Films that contain nitrogen: electron affinity and band gap

Calculations with LDA in SIESTA give the electron affinity and band gap for the 17 films that contain nitrogen in the table below. We did not relax the structures with the same method: that step had already been done with PBE.

| crystal | crystal structure | film | electron affinity (eV) | band gap (eV) |
|---|---|---|---|---|
| CaCN2(11-20) | R-3m | 9.3 Å | 1.4 | 3.01 |
| Mg3PN(100) | Pnma | 5.9 Å | 2.5 | 1.43 |
| ScGaN2(11-20) | P3m1 | 6.7 Å | 2.6 | 2.02 |
| ScAlN2(11-20) | P3m1 | 5.0 Å | 2.7 | 1.74 |
| Sc3AlN4(11-20) | R-3m | 6.3 Å | 2.7 | 1.05 |
| MgSiN2(010) | Pna2_1 | 6.5 Å | 2.8 | 2.68 |
| Sc2InN3(001) | Immm | 9.7 Å | 3.0 | 0.78 |
| Si2N2O(010) | Cmc2_1 | 8.3 Å | 4.0 | 2.83 |
| Nb3N5(001) | Cmcm | 15.5 Å | 4.1 | 0.81 |
| AlBN2(11-20) | R3m | 4.3 Å | 4.2 | 0.88 |
| Al2GaInN4(010) | Cm | 8.1 Å | 4.3 | 1.40 |
| InAlN2(11-20) | P3m1 | 5.0 Å | 4.6 | 0.65 |
| AlIn2N3(100) | Cmc2_1 | 5.1 Å | 4.7 | 0.28 |
| In4AsP2N(11-20) | R3m | 10.2 Å | 4.7 | 0.44 |
| AlGaIn2N4(11-20) | P3m1 | 5.1 Å | 4.9 | 0.54 |
| GaIn2N3(100) | Cmc2_1 | 5.2 Å | 4.9 | 0.18 |
| NbNO(001) | P2_1/c | 7.7 Å | 5.2 | 1.59 |

The band gap ranges from 0.18 eV for GaIn2N3(100) up to 3.01 eV for CaCN2(11-20). In most of the table, the electron affinity falls as the band gap rises, so that a larger band gap tends to come with a smaller electron affinity. NbNO(001) and Sc2InN3(001) go against this. Although NbNO(001) has the larger band gap of the two (1.59 eV and 0.78 eV), its electron affinity of 5.2 eV is larger than the 3.0 eV of Sc2InN3(001). Si2N2O(010) and Mg3PN(100) also go against the tendency. Although Si2N2O(010) has the larger band gap (2.83 eV compared with 1.43 eV), its electron affinity (4.0 eV) is larger than that of Mg3PN(100) (2.5 eV). The 7 crystals that contain indium have a mean band gap of 0.61 eV, the others one of 1.80 eV.